# Computed maximum zone-centre phonon frequency without LO shift, mean nearest-neighbour distance and minimum optical phonon frequency for crystals that contain hafnium

The table that follows gathers 9 crystals that contain hafnium together with their maximum zone-centre phonon frequency without LO shift, mean nearest-neighbour distance and minimum optical phonon frequency. The values are not measured but calculated, with SevenNet-0 as implemented in SevenNet 0.13.0.

```
crystal,"max. phonon at Γ, no LO shift (cm⁻¹)",mean nearest-neighbour distance (Å),min. optical phonon at Γ (cm⁻¹)
HfSiO4 (C2/m),1023.71,1.7578,-238.63
HfV3N4 (P4/mmm),610.67,2.0301,-216.17
HfTi2PbO6 (R32),580.86,2.0387,-207.87
HfPtS4 (P-4m2),333.05,2.4533,-50.09
HfSi2SnO8 (P3),1126.75,1.7538,-35.07
ZrHfGe2O8 (Pm),850.51,1.8558,73.16
Hf4NbC5 (R-3m),649.66,2.3025,76.89
HfZnN2 (P3m1),627.38,2.0490,81.33
MgHfB4 (Pmmm),724.72,2.0234,145.10
```

The minimum optical phonon frequency gives little indication of the mean nearest-neighbour distance here. The two do not appear to be related in any clear way. The minimum optical phonon frequency ranges from −238.63 cm⁻¹ for HfSiO4 to 145.10 cm⁻¹ for MgHfB4.

Following common practice, I write imaginary phonon frequencies with a minus sign. Whenever the table contains such a value, the structure cannot be stable in this arrangement. These results do not tell us which of the crystals can be made in practice. Several of them exist only as calculated structures.